### Crystals that contain strontium: volume per atom and maximum atomic spin moment

Here are 7 crystals that contain strontium with their volume per atom and maximum atomic spin moment. The values were calculated with PBEsol, using SIESTA 5.4.2.

| crystal | volume per atom (Å³) | max. spin moment of an atom (μB) |
|---|---|---|
| SrNiO2 (Cmcm) | 13.73 | 0.407 |
| BaSrRu2O6 (Pmma) | 12.32 | 1.078 |
| SrCaCo8Sn4 (I422) | 16.81 | 1.215 |
| Sr3V2Br2O5 (I4/mmm) | 16.37 | 1.741 |
| Sr2CoReO6 (I4/m) | 12.02 | 2.286 |
| SrMnO3 (C222_1) | 11.59 | 2.594 |
| SrFePb2S6 (I-42m) | 25.89 | 3.243 |

The volume per atom ranges from 11.59 Å³ for SrMnO3 up to 25.89 Å³ for SrFePb2S6. If you sort the crystals by volume per atom, the maximum atomic spin moment jumps around without any clear trend.

These calculations say nothing about whether every one of these crystals can be synthesised, and some exist only on paper.